The table lists the Poisson's ratio and elastic constant C13 of 11 crystals of space group P6_3mc. All values were calculated with PBEsol in the unnamed code.

| crystal | Poisson's ratio | C13 (GPa) |
|---|---|---|
| YAlCO | 0.237 | 106 |
| YGaCO | 0.249 | 99 |
| HfNiGe | 0.258 | 96 |
| Ga2InP3 | 0.264 | 37 |
| ScAlAu | 0.272 | 67 |
| YInCO | 0.277 | 84 |
| WSiC2 | 0.290 | 125 |
| LaAuSi | 0.303 | 71 |
| ScCdGe | 0.336 | 56 |
| CaHgSO | 0.366 | 50 |
| Zn2CdO3 | 0.394 | 101 |

The Poisson's ratio ranges from 0.237 for YAlCO to 0.394 for Zn2CdO3. No clear relation between the Poisson's ratio and the elastic constant C13 is apparent in these data. The series YAlCO 0.237, YGaCO 0.249, YInCO 0.277 shows a Poisson's ratio that rises with each step down the group.